Each row of the table below is one of 6 crystals of space group P3m1 that contain ruthenium. The columns give the formation energy, Fermi velocity and lattice parameter a, which we calculated with LDA in SIESTA.

| crystal | formation energy (eV/atom) | mean Fermi velocity (×10⁵ m/s) | a (Å) |
|---|---|---|---|
| TaRuN2 | −0.749 | 5.55 | 3.225 |
| NbRuN2 | −0.746 | 5.12 | 3.236 |
| Co2RhRu | 0.097 | 3.65 | 2.597 |
| CoNiRu2 | 0.126 | 3.07 | 2.611 |
| NiCuRu | 0.190 | 3.17 | 2.557 |
| CuAgRu | 0.360 | 4.09 | 2.663 |

The Fermi velocity and the lattice parameter a tended to move together. Crystals whose Fermi velocity was higher mostly had a lattice parameter a that was larger. Not all crystals followed this. Compared with NbRuN2, TaRuN2 had a higher Fermi velocity, 5.55 ×10⁵ m/s against 5.12 ×10⁵ m/s, and still a smaller lattice parameter a, 3.225 Å against 3.236 Å. Of all the crystals, NbRuN2 had the largest lattice parameter a (3.236 Å), while NiCuRu had the smallest (2.557 Å).